This data set lists the outward shift of the neighbours and maximum shift of a host atom of 13 point defects in crystals that contain silicon, all calculated with PBE in GPAW.

| crystal | crystal structure | defect | mean outward shift of neighbours (Å) | max. shift of a host atom (Å) |
|---|---|---|---|---|
| Si7Ge | Amm2 | Si vacancy (site 1 of 5), cell of 31 atoms | -0.145 | 0.4 |
| Si4Ge5Sn | Cm | Sn-on-Si antisite (site 4 of 4), cell of 30 atoms | 0.173 | 0.2 |
| SiGe | wurtzite | Ge vacancy, cell of 47 atoms | -0.411 | 0.4 |
| TiPtSi | half-Heusler | Ti-on-Pt antisite, cell of 24 atoms | 0.007 | 0.0 |
| Si4GeSnC4 | P3m1 | Ge-on-Si antisite (site 2 of 4), cell of 30 atoms | 0.086 | 0.1 |
| Al2Si | CdI2 type | Si vacancy, cell of 26 atoms | -0.125 | 0.3 |
| TiSi | Cmmm | Si-on-Ti antisite, cell of 32 atoms | -0.014 | 0.2 |
| Si4SnC5 | Imm2 | C vacancy (next to 2 Si and 2 Sn), cell of 29 atoms | -0.034 | 0.2 |
| CoSi2 | fluorite | Si-on-Co antisite, cell of 24 atoms | 0.143 | 0.1 |
| SiGe3 | P3m1 | Ge vacancy (site 2 of 6), cell of 31 atoms | -0.156 | 0.4 |
| Si2SnC3 | Cm | C-on-Si antisite (site 3 of 4), cell of 24 atoms | -0.103 | 0.4 |
| Si5Ge5Sn2 | P3m1 | Si-on-Ge antisite (site 2 of 5), cell of 36 atoms | -0.046 | 0.1 |
| SiGe7 | P3m1 | Ge vacancy (site 5 of 7), cell of 31 atoms | -0.249 | 0.3 |

- There is a tendency, with some exceptions, for the maximum shift of a host atom to be smaller in crystals where the outward shift of the neighbours is larger.
- The Sn-on-Si antisite in Si4Ge5Sn and the Ti-on-Pt antisite in TiPtSi go against this tendency. The outward shift of the neighbours of the Sn-on-Si antisite in Si4Ge5Sn (0.173 Å) is larger than that of the Ti-on-Pt antisite in TiPtSi (0.007 Å), yet its maximum shift of a host atom (0.2 Å) is larger than the maximum shift of a host atom of the Ti-on-Pt antisite in TiPtSi (0.0 Å).
- The outward shift of the neighbours ranges from -0.411 Å for the Ge vacancy in SiGe to 0.173 Å for the Sn-on-Si antisite in Si4Ge5Sn.